## Net spin moment per atom, density of states near the Fermi level and surface energy of films with (111) faces that contain iron

The table lists net spin moment per atom, density of states near the Fermi level and surface energy for 6 films with (111) faces that contain iron. All values were calculated with PBE in FLEUR.

```
crystal     crystal structure    film  net moment per atom (μB)  DOS within 0.2 eV of the Fermi level (states/eV per atom)  surface energy (J/m²)
Fe(111)                   bcc   4.9 Å                       2.7                                                        1.1                    2.8
FeNi3(111)         Cu3Au type   6.1 Å                       1.3                                                        0.9                    2.0
Fe3Pt(111)         Cu3Au type   4.3 Å                       2.3                                                        1.2                    1.9
GaFe3(111)         Cu3Au type   4.2 Å                       1.9                                                        1.2                    1.8
Fe3Ge(111)         Cu3Au type  10.5 Å                       1.7                                                        0.6                    1.5
FePd3(111)         Cu3Au type   6.7 Å                       1.0                                                        0.9                    1.4
```

As a tendency, a higher surface energy goes with a larger net spin moment per atom. The tendency does not hold for FeNi3(111) and GaFe3(111). FeNi3(111) has a higher surface energy (2.0 J/m² vs. 1.8 J/m²). Its net spin moment per atom is nonetheless smaller (1.3 μB vs. 1.9 μB). The net spin moment per atom ranges from 1.0 μB for FePd3(111) to 2.7 μB for Fe(111).